Crystals of 5 elements compared by band gap and formation energy

Using Quantum ESPRESSO 7.5 with PBEsol, we obtained the band gap and formation energy of 13 crystals of 5 elements, listed in the table below. The mean atomic mass listed here is derived from the formula rather than calculated.

| crystal | structure | band gap (eV) | mean atomic mass (u) | formation energy (eV/atom) |
|---|---|---|---|---|
| Ni2PdPtSi3Ge | Pm | 0.00 | 71.97 | -0.5690 |
| CdSn2Pb3TeSe5 | Cmmm | 0.00 | 124.49 | -0.4441 |
| CsRbSnI5Br | Imm2 | 0.00 | 116.83 | -1.1477 |
| BaSrZrRuO6 | Pmmm | 0.00 | 51.32 | -2.6212 |
| Sr2CaMgCu4Sb4 | C2/m | 0.00 | 81.74 | -0.5626 |
| Cd2CuAg3Ge2Te8 | C2 | 0.00 | 111.13 | -0.0912 |
| Ca2MgCdI2N2 | Cmm2 | 0.65 | 62.34 | -0.7615 |
| AlGaIn2Cd2O8 | R3m | 0.84 | 48.51 | -1.7521 |
| Zn2Be3CdTe3Se3 | P31m | 1.31 | 74.16 | -0.5007 |
| ZnCdGeSnO6 | R3 | 1.48 | 46.51 | -1.5437 |
| Zn2AlGa2InO8 | Pm | 1.49 | 38.57 | -1.9186 |
| BaSrHfTiO6 | P4mm | 1.88 | 54.73 | -3.3414 |
| ZnAlGa3CdO8 | R3m | 2.27 | 38.71 | -1.9771 |

No crystal in the table exceeds the formation energy of Cd2CuAg3Ge2Te8, and none falls below that of BaSrHfTiO6. The formation energy and the mean atomic mass tend to move together. Where the formation energy is higher, the mean atomic mass is mostly higher too. Compare Zn2Be3CdTe3Se3 and CsRbSnI5Br: the formation energy is -0.5007 eV/atom for Zn2Be3CdTe3Se3 and -1.1477 eV/atom for CsRbSnI5Br, while the mean atomic mass is 74.16 u and 116.83 u. Against the tendency, the mean atomic mass of Zn2Be3CdTe3Se3 is lower. A further exception is ZnCdGeSnO6: its formation energy of -1.5437 eV/atom is higher than the -3.3414 eV/atom of BaSrHfTiO6, yet its mean atomic mass (46.51 u) is lower than that of BaSrHfTiO6 (54.73 u). Crystals that contain oxygen (6 in the table) reach a mean formation energy of -2.1924 eV/atom, compared with -0.5824 eV/atom for the rest.

A calculation of this kind does not establish that a crystal can be made. Several of the crystals listed exist only on paper.